We calculate density, formation energy and volume per atom for 7 crystals that contain nickel with PBEsol, running the unnamed code, and list the results below.

\begin{tabular}{lrrrr}
\hline
crystal & structure & density (g/cm³) & formation energy (eV/atom) & volume per atom (Å³) \\
\hline
Ni4CuAgSn2 & Pm & 9.9 & -0.08 & 13.5 \\
MgNi2P & Pnma & 5.8 & -0.61 & 12.4 \\
Ni4BiAs3P4 & P1 & 7.3 & -0.28 & 15.1 \\
FeNiC2O6 & R-3 & 4.3 & -1.20 & 9.1 \\
Ni4SiGe & Pmn2\_1 & 8.4 & -0.49 & 11.0 \\
In3Ni5AgAu7 & Amm2 & 14.1 & -0.01 & 15.6 \\
TiNiGe & Pnma & 7.4 & -0.75 & 13.5 \\
\hline
\end{tabular}

In3Ni5AgAu7 has the largest volume per atom in the table, at 15.6 Å³, and FeNiC2O6 the smallest, at 9.1 Å³. The table shows the volume per atom mostly following the formation energy: higher formation energy, larger volume per atom. Not every pair follows the pattern. For Ni4SiGe and TiNiGe, the formation energies are -0.49 eV/atom and -0.75 eV/atom, so Ni4SiGe has the higher formation energy, yet the volumes per atom are 11.0 Å³ and 13.5 Å³, and the volume per atom of Ni4SiGe is the smaller one.